This table gives calculated elastic constant C12, density of states near the Fermi level, minimum optical phonon frequency and volume per atom for 12 crystals that contain thorium. The calculations used PBEsol and were run in the unnamed code.

| crystal | structure | C12 (GPa) | DOS within 0.2 eV of the Fermi level (states/eV per atom) | min. optical phonon at Γ (cm⁻¹) | volume per atom (Å³) |
|---|---|---|---|---|---|
| ThPt2 | cubic Laves | 153.44 | 0.81 | 29 | 19.28 |
| ThV2H2 | P6/mmm | 109.20 | 0.90 | 142 | 12.29 |
| ThRu3Si2 | P6/mmm | 106.49 | 0.64 | −52 | 16.09 |
| ThCu2 | P6/mmm | 96.73 | 0.69 | 127 | 18.53 |
| ThSbSe | P4/nmm | 89.29 | 0.43 | 56 | 25.80 |
| ThGaSi | I-4m2 | 85.19 | 0.69 | 87 | 20.79 |
| ThAlRh | P-62m | 82.27 | 0.63 | 82 | 19.99 |
| ThCd3 | P6_3/mmc | 77.16 | 0.52 | 35 | 23.94 |
| Th2Ag | I4/mcm | 70.47 | 1.24 | 59 | 26.77 |
| Th3Al2 | P4/mbm | 67.45 | 1.15 | 43 | 26.38 |
| Th2Sn | I4/mcm | 66.97 | 0.82 | 67 | 29.96 |
| Th3Na | Cu3Au type | 41.31 | 1.51 | 65 | 30.35 |

Ordering the crystals by rising elastic constant C12 puts them roughly in order of falling volume per atom. Compare ThPt2 and ThRu3Si2. The elastic constant C12 is 153.44 GPa for ThPt2 and 106.49 GPa for ThRu3Si2, so ThPt2 has the higher elastic constant C12. Still, its volume per atom of 19.28 Å³ is larger than the 16.09 Å³ of ThRu3Si2.

A negative frequency in this table stands for an imaginary one. It means the structure is not stable in this form.